The table below gives the mean nearest-neighbour distance and work function of 12 films with (100) faces, as calculated with PBEsol in VASP.

```
crystal,crystal structure,film,mean nearest-neighbour distance (Å),work function (eV)
SrSnP(100),–,"9 Å, Sn at the surface",2.62,3.375
ZrTiSi2(100),–,"7 Å, Zr at the surface",2.66,3.604
LaCo2B2(100),I4/mmm,5.3 Å,2.11,3.796
Ta2Se(100),P4/nmm,6.7 Å,2.62,4.034
MgAg3(100),I4/mmm,8.2 Å,2.84,4.117
ZrGeSb(100),P4/nmm,3.8 Å,2.73,4.128
Ag3Sb(100),Pmmn,9.6 Å,2.89,4.402
Al2InAg3(100),–,"7 Å, Al at the surface",2.82,4.496
TiNiSiGe(100),Pmn2_1,5.8 Å,2.42,4.503
TlAuSe2(100),I-4m2,9.2 Å,2.63,4.622
PdPtGe2(100),Pmn2_1,7.3 Å,2.46,4.691
CoNiB2(100),C2/m,7.2 Å,1.94,5.162
```

The values of work function lie between 3.375 eV, found for SrSnP(100), and 5.162 eV, found for CoNiB2(100). The mean nearest-neighbour distance and the work function do not appear to be related in any systematic way here. A similar mean nearest-neighbour distance, 2.66 Å for ZrTiSi2(100) and 2.63 Å for TlAuSe2(100), is accompanied here by a distinct difference in work function, 3.604 eV as compared with 4.622 eV.